Computed density and volume per atom for a set of crystals that contain calcium

We calculate the density and volume per atom of 9 crystals that contain calcium with CHGNet 0.3.0, using the chgnet package, and collect the results in the table below. You do not need a calculation for the mean atomic mass, since the formula already gives it.

```
crystal	structure	density (g/cm³)	mean atomic mass (u)	volume per atom (Å³)
SrCaNbFeO6	F-43m	4.834	37	12.79
Ca2Ta2O7	Fd-3m	6.283	50	13.31
SrCaC2O6	Pmc2_1	3.202	25	12.85
Ca2VGaO6	P2_1/c	4.390	30	11.23
CaCu5	P6/mmm	6.543	60	15.13
CaHfO3	cubic perovskite	6.413	53	13.81
BaCaNb2O6	P4/mmm	5.489	46	13.89
Ca3Hf3Cd2C2	P-4m2	7.071	90	21.24
CaSnB2O6	R-3	4.025	28	11.40
```

The order by mean atomic mass and the order by density are identical for every crystal in the table. The density is highest for Ca3Hf3Cd2C2, at 7.071 g/cm³, and lowest for SrCaC2O6, at 3.202 g/cm³.